This table lists the volume per atom, band gap, minimum optical phonon frequency and maximum zone-centre phonon frequency without LO shift of 9 crystals of space group P-43m, calculated with r2SCAN in VASP.

| crystal | volume per atom (Å³) | band gap (eV) | min. optical phonon at Γ (cm⁻¹) | max. phonon at Γ, no LO shift (cm⁻¹) |
|---|---|---|---|---|
| Si5Ge3 | 20.981 | 0.70 | 111.34 | 474.1 |
| NbCu3S4 | 20.612 | 1.84 | 76.88 | 432.9 |
| Sn5C3 | 20.333 | 0.00 | 75.73 | 479.7 |
| Ga4BiP3 | 22.759 | 0.30 | 64.57 | 331.3 |
| Ge5Sn3 | 27.249 | 0.00 | 63.02 | 250.5 |
| In7Au4Sb | 24.145 | 0.00 | 48.27 | 145.6 |
| NbAg3S4 | 27.611 | 1.85 | 42.54 | 390.3 |
| In4BiSb3 | 36.056 | 0.00 | 33.70 | 168.7 |
| Hg4Se3S | 28.777 | 0.00 | 11.66 | 230.7 |

At 36.056 Å³, the volume per atom of In4BiSb3 is the largest volume per atom here. The smallest volume per atom is that of Sn5C3, at 20.333 Å³. In most cases, the crystals with a larger volume per atom show a lower minimum optical phonon frequency. Compare Si5Ge3 with Sn5C3. Although the volume per atom of Si5Ge3 is larger (20.981 Å³ against 20.333 Å³), its minimum optical phonon frequency is higher, at 111.34 cm⁻¹ against 75.73 cm⁻¹.